### A table of crystals of space group R-3m with their elastic constant C12, elastic constant C13 and maximum zone-centre phonon frequency without LO shift

We consider 18 crystals of space group R-3m. Their elastic constant C12, elastic constant C13 and maximum zone-centre phonon frequency without LO shift, given in the table, are results of PBEsol calculations carried out in VASP.

| crystal | C12 (GPa) | C13 (GPa) | max. phonon at Γ, no LO shift (cm⁻¹) |
|---|---|---|---|
| TiAlC2 | 143.22 | 164.1 | 684.86 |
| Zr2CO | 133.76 | 144.0 | 639.68 |
| Cu3AgO2 | 69.34 | 85.1 | 626.40 |
| BaTiF6 | 44.15 | 29.6 | 606.64 |
| LiCoO2 | 113.88 | 76.3 | 586.77 |
| LiGaO2 | 98.16 | 42.4 | 565.16 |
| LuOF | 115.38 | 111.0 | 487.87 |
| RbLuF4 | 52.49 | 34.4 | 476.36 |
| LaCuS2 | 35.09 | 47.9 | 422.53 |
| HfNiSi4 | 110.23 | 85.8 | 416.86 |
| NaPt2S3 | 37.45 | 20.7 | 356.13 |
| GaCuSe2 | 31.19 | 38.9 | 320.76 |
| YTlS2 | 26.56 | 34.0 | 266.00 |
| BaMgS2 | 44.23 | 40.5 | 261.23 |
| TlBiSe2 | 22.93 | 31.9 | 144.39 |
| AgInTe2 | 42.87 | 50.2 | 129.15 |
| CsBiTe2 | 12.69 | 19.8 | 127.07 |
| InBiTe2 | 18.39 | 29.3 | 103.63 |

A higher maximum zone-centre phonon frequency without LO shift is generally accompanied by a higher elastic constant C12 in this table. One exception is BaTiF6. Its maximum zone-centre phonon frequency without LO shift of 606.64 cm⁻¹ exceeds the 416.86 cm⁻¹ of HfNiSi4, while its elastic constant C12, at 44.15 GPa, is lower than that of HfNiSi4, at 110.23 GPa. A second exception is found in Cu3AgO2 and LuOF: Cu3AgO2 has the higher maximum zone-centre phonon frequency without LO shift (626.40 cm⁻¹ against 487.87 cm⁻¹), yet its elastic constant C12 of 69.34 GPa is lower than that of LuOF, which is 115.38 GPa.